For 15 films with (11-20) faces that contain antimony, the ionisation energy, mean nearest-neighbour distance and minimum direct gap were calculated with PBEsol using VASP, and the values are given below.

| crystal | crystal structure | film | ionisation energy (eV) | mean nearest-neighbour distance (Å) | minimum direct gap (eV) |
|---|---|---|---|---|---|
| AlIn4Sb5(11-20) | R3m | 9.1 Å | 4.66 | 2.770 | 0.93 |
| AlIn2SbAs2(11-20) | P3m1 | 8.6 Å | 4.95 | 2.573 | 1.03 |
| SrZn2Sb2(11-20) | P-3m1 | 9.0 Å | 3.78 | 2.769 | 0.79 |
| Ga3Sb2As(11-20) | P3m1 | 8.5 Å | 4.66 | 2.540 | 0.90 |
| Al4GaSb5(11-20) | R3m | 4.4 Å | 5.09 | 2.619 | 1.42 |
| InAlSb2(11-20) | P3m1 | 11.2 Å | 4.81 | 2.699 | 1.13 |
| Al2Ga4Sb3As3(11-20) | – | 8 Å, Sb at the surface | 4.52 | 2.472 | 0.91 |
| In3Sb2As(11-20) | P3m1 | 4.5 Å | 4.91 | 2.693 | 1.41 |
| Al3SbAs2(11-20) | P3m1 | 8.3 Å | 5.13 | 2.479 | 1.09 |
| InSb(11-20) | wurtzite | 4.6 Å | 5.01 | 2.776 | 1.32 |
| In2SbP(11-20) | P3m1 | 6.6 Å | 5.04 | 2.601 | 1.03 |
| Al2Ga2SbAs3(11-20) | R3m | 4.1 Å | 5.31 | 2.430 | 1.61 |
| Ga2InSb3(11-20) | P3m1 | 8.8 Å | 4.57 | 2.671 | 0.89 |
| GeSb2Se4(11-20) | R-3m | 7.7 Å | 4.78 | 2.512 | 0.57 |
| GaAlSb2(11-20) | P3m1 | 4.3 Å | 5.23 | 2.609 | 1.36 |

A tendency is seen for the minimum direct gap to rise with the ionisation energy: a higher ionisation energy mostly goes with a larger minimum direct gap. An exception is found in Al3SbAs2(11-20) and In3Sb2As(11-20): the ionisation energy of Al3SbAs2(11-20) is higher (5.13 eV against 4.91 eV), yet its minimum direct gap is smaller (1.09 eV against 1.41 eV). A clear difference in minimum direct gap is found between InAlSb2(11-20) (1.13 eV) and GeSb2Se4(11-20) (0.57 eV), despite a nearly identical ionisation energy of 4.81 eV and 4.78 eV. The largest minimum direct gap in the table is found for Al2Ga2SbAs3(11-20) (1.61 eV), the smallest for GeSb2Se4(11-20) (0.57 eV).